For 12 crystals of space group R32, the band gaps below were computed with r2SCAN+rVV10 using VASP 6.6.1. The structures used here were not relaxed with the same method. They had been relaxed with PBE first. The mean atomic mass is listed for reference. It was not computed. It is fixed by the formula.

| crystal | mean atomic mass (u) | band gap (eV) |
|---|---|---|
| CO2 | 14.67 | 6.4 |
| GdYAl2O6 | 39.61 | 4.5 |
| CaHfAl2O6 | 36.85 | 4.3 |
| MgHfAl2O6 | 35.28 | 4.3 |
| Al3InO6 | 29.18 | 4.2 |
| SrHfAl2O6 | 41.61 | 4.1 |
| BaHfAl2O6 | 46.58 | 3.6 |
| HfAl2PbO6 | 53.56 | 2.8 |
| Li2NbBiO6 | 41.18 | 1.6 |
| CeAl2PbO6 | 49.73 | 0.5 |
| Ni3S2 | 48.04 | 0.0 |
| NbRu11 | 100.39 | 0.0 |

The band gap and the mean atomic mass tend to move in opposite directions in this table. A crystal with a larger band gap will most often have a lower mean atomic mass. A few may break the pattern. Here is a case that breaks the rule. GdYAl2O6 has a band gap of 4.5 eV, Al3InO6 one of 4.2 eV. So the band gap is larger for GdYAl2O6. Its mean atomic mass is 39.61 u, though, and that is higher than 29.18 u for Al3InO6.